**Elastic constant C12, Young's modulus, Debye temperature and formation energy calculated for crystals that contain calcium**

Using VASP with PBE, we calculated the elastic constant C12, Young's modulus, Debye temperature and formation energy of 7 crystals that contain calcium. The table summarizes the values.

| crystal | C12 (GPa) | Young's modulus (GPa) | elastic Debye temperature (K) | formation energy (eV/atom) |
|---|---|---|---|---|
| CaSb2O6 (Fm-3m) | 56.89 | 265 | 629.0 | -1.622 |
| CaNb2O6 (Fm-3m) | 76.65 | 256 | 666.6 | -2.794 |
| Ca2ZrHfO6 (P4/mmm) | 139.90 | 225 | 562.2 | -3.207 |
| CaTaO3 (cubic perovskite) | 85.80 | 160 | 417.6 | -2.775 |
| CaSnSO2 (P4/mmm) | 66.11 | 140 | 461.1 | -1.534 |
| Ca3SnO (Pm-3m) | 28.77 | 107 | 404.9 | -1.630 |
| Ca2ZnCdS4 (P4/mmm) | 34.01 | 90 | 367.6 | -1.248 |

The elastic constant C12 and the formation energy mostly move in opposite directions. A crystal with a higher elastic constant C12 usually has a lower formation energy. Compare CaSnSO2 and Ca3SnO: the elastic constant C12 is higher for CaSnSO2 (66.11 GPa as opposed to 28.77 GPa), yet the formation energy of CaSnSO2 is higher, at -1.534 eV/atom against -1.630 eV/atom. Of the crystals in the table, Ca2ZnCdS4 has the highest formation energy, at -1.248 eV/atom, and Ca2ZrHfO6 has the lowest, at -3.207 eV/atom.